The table lists Debye temperature, Young's modulus, elastic constant C33 and elastic constant C13 for 11 crystals that contain ruthenium. I calculated every value with PBEsol, running the unnamed code.

| crystal | structure | elastic Debye temperature (K) | Young's modulus (GPa) | C33 (GPa) | C13 (GPa) |
|---|---|---|---|---|---|
| CuAg2Ru | P3m1 | 309.56 | 149.67 | 259.1 | 100.6 |
| TaAl2Ru | I4/mmm | 325.24 | 145.18 | 206.7 | 157.0 |
| NbAl2Ru | I-4m2 | 386.19 | 150.90 | 217.6 | 158.8 |
| TiCuRuW | P4mm | 395.17 | 251.91 | 285.7 | 180.6 |
| RuGe2 | I4/mcm | 406.12 | 212.36 | 304.2 | 108.2 |
| RuW | P4/mmm | 408.13 | 380.96 | 473.9 | 256.7 |
| TiGaRu2 | P4/mmm | 445.60 | 261.13 | 362.3 | 171.0 |
| Al3PtRu2 | P4/mmm | 455.71 | 270.25 | 366.3 | 143.7 |
| LaRu3B2 | P6/mmm | 461.52 | 271.67 | 368.9 | 149.3 |
| Ru8W | I4/mmm | 512.23 | 465.58 | 499.8 | 259.1 |
| Zr3RuN4 | I4/mmm | 563.86 | 300.38 | 627.2 | 134.9 |

On the whole, the elastic constant C33 rises with the Debye temperature in this table. Against this, Al3PtRu2 has a higher Debye temperature than RuW (455.71 K against 408.13 K), while its elastic constant C33 is lower: 366.3 GPa against 473.9 GPa.

Zr3RuN4 has the highest Debye temperature in the table, at 563.86 K, and CuAg2Ru the lowest, at 309.56 K. RuGe2 and RuW have nearly the same Debye temperature (406.12 K and 408.13 K), but clearly different values of the elastic constant C33: 304.2 GPa against 473.9 GPa.